We calculate the Drude plasma energy, bulk modulus and minimum optical phonon frequency of 8 crystals of two elements. We use r2SCAN and run the calculations in the unnamed plane-wave code. The table below shows the results.

```json
[
  {"crystal": "Ta3Nb", "structure": "P4/mmm", "Drude plasma energy (eV)": 8.7, "bulk modulus (GPa)": 195, "min. optical phonon at Γ (cm⁻¹)": 97.80},
  {"crystal": "NbW4", "structure": "R-3m", "Drude plasma energy (eV)": 7.0, "bulk modulus (GPa)": 289, "min. optical phonon at Γ (cm⁻¹)": 163.89},
  {"crystal": "TaW3", "structure": "Cmmm", "Drude plasma energy (eV)": 6.6, "bulk modulus (GPa)": 288, "min. optical phonon at Γ (cm⁻¹)": 96.40},
  {"crystal": "Zr3Hf", "structure": "Cu3Au type", "Drude plasma energy (eV)": 6.1, "bulk modulus (GPa)": 93, "min. optical phonon at Γ (cm⁻¹)": 97.34},
  {"crystal": "NiB", "structure": "Cmcm", "Drude plasma energy (eV)": 5.1, "bulk modulus (GPa)": 277, "min. optical phonon at Γ (cm⁻¹)": 204.45},
  {"crystal": "LiHf2", "structure": "I4/mmm", "Drude plasma energy (eV)": 3.6, "bulk modulus (GPa)": 48, "min. optical phonon at Γ (cm⁻¹)": 130.40},
  {"crystal": "MoSi2", "structure": "I4/mmm", "Drude plasma energy (eV)": 2.3, "bulk modulus (GPa)": 219, "min. optical phonon at Γ (cm⁻¹)": 279.16},
  {"crystal": "VN", "structure": "WC type", "Drude plasma energy (eV)": 1.6, "bulk modulus (GPa)": 357, "min. optical phonon at Γ (cm⁻¹)": 556.87}
]
```

VN shows the lowest Drude plasma energy, 1.6 eV. Ta3Nb shows the highest, 8.7 eV. As a rule, a higher Drude plasma energy comes with a lower minimum optical phonon frequency. The rule is a tendency, not a law. An exception is Ta3Nb against TaW3. Its Drude plasma energy is higher (8.7 eV against 6.6 eV), yet its minimum optical phonon frequency is higher (97.80 cm⁻¹ against 96.40 cm⁻¹).